The table below lists the density, minimum direct gap and volume per atom of 14 crystals that contain lead, calculated with PBE in CP2K 2026.2. The column for the mean atomic mass is taken from the formula rather than from the calculations.

```
crystal              mean atomic mass (u)  density (g/cm³)  minimum direct gap (eV)  volume per atom (Å³)
Cs2SnPbBr6 (P4/mmm)                   107              4.1                      1.1                 42.99
Pb3Te2Se (P-3m1)                      159              7.8                      0.6                 33.90
Pb4TeSe3 (R-3m)                       149              7.9                      0.5                 31.25
SnPb2TeSe2 (P-3m1)                    136              7.3                      0.3                 31.08
Pb4TeSe2S (C2/m)                      143              7.8                      0.4                 30.68
Pb5Te2S3 (R-3m)                       139              7.6                      0.6                 30.21
CdPb3Se4 (R-3m)                       131              7.6                      0.4                 28.56
TiPbSO2 (Amm2)                         64              6.4                      1.5                 16.56
PbSO4 (Pmn2_1)                         51              5.3                      4.0                 15.83
HfPbO3 (P4mm)                          87             10.0                      2.6                 14.41
CaHf2PbO6 (Pmm2)                       70              8.2                      3.2                 14.13
SrTi2PbO6 (Pmm2)                       49              5.9                      2.8                 13.81
SrTiSnPbO6 (P4/mmm)                    56              6.9                      2.2                 13.36
Si4PbC5 (P3m1)                         38              5.2                      1.3                 12.03
```

The volume per atom ranges from 12.03 Å³ for Si4PbC5 up to 42.99 Å³ for Cs2SnPbBr6. Crystals with a larger volume per atom mostly have a higher mean atomic mass as well. Cs2SnPbBr6 and Pb4TeSe2S go against this: Cs2SnPbBr6 has a volume per atom of 42.99 Å³ and Pb4TeSe2S one of 30.68 Å³, but the mean atomic mass is 107 u for Cs2SnPbBr6 and 143 u for Pb4TeSe2S, so that of Cs2SnPbBr6 is lower. Not every crystal here has necessarily been made. Calculations like these cannot tell which ones can be, and some exist only on paper.